### Crystals that contain tungsten and their maximum zone-centre phonon frequency without LO shift, Young's modulus and volume per atom

For 12 crystals that contain tungsten we compute the maximum zone-centre phonon frequency without LO shift, Young's modulus and volume per atom with SevenNet-0, using SevenNet 0.13.0, and collect the results in the table below.

```
crystal,"max. phonon at Γ, no LO shift (cm⁻¹)",Young's modulus (GPa),volume per atom (Å³)
BeWO4 (F-43m),1034,68.3,20.7
WMoN2 (P-3m1),716,347.8,10.3
WMo3C4 (Pmm2),652,364.4,10.5
W3Mo2C5 (Cm),622,367.0,10.5
VWSiN (Pmm2),469,137.0,12.5
NbCo4W (F-43m),360,170.9,12.5
TaW2Si6 (Fmmm),344,175.2,14.1
TaNb3W4Mo4 (Cm),201,87.1,16.7
TaNbW2 (P2/m),197,121.9,17.1
TaW3Mo3 (Cm),176,111.0,16.4
W5Mo3 (P2),162,71.0,16.2
TaW6 (C2/m),158,103.4,16.4
```

For the Young's modulus, W3Mo2C5 marks the upper end of the table at 367.0 GPa, and BeWO4 marks the lower end at 68.3 GPa. The Young's modulus and the volume per atom largely run against each other: where the Young's modulus is higher, the volume per atom is usually smaller. One exception concerns TaNbW2 and W5Mo3: TaNbW2 has the higher Young's modulus, 121.9 GPa compared with 71.0 GPa, but its volume per atom, 17.1 Å³, is larger than the 16.2 Å³ of W5Mo3.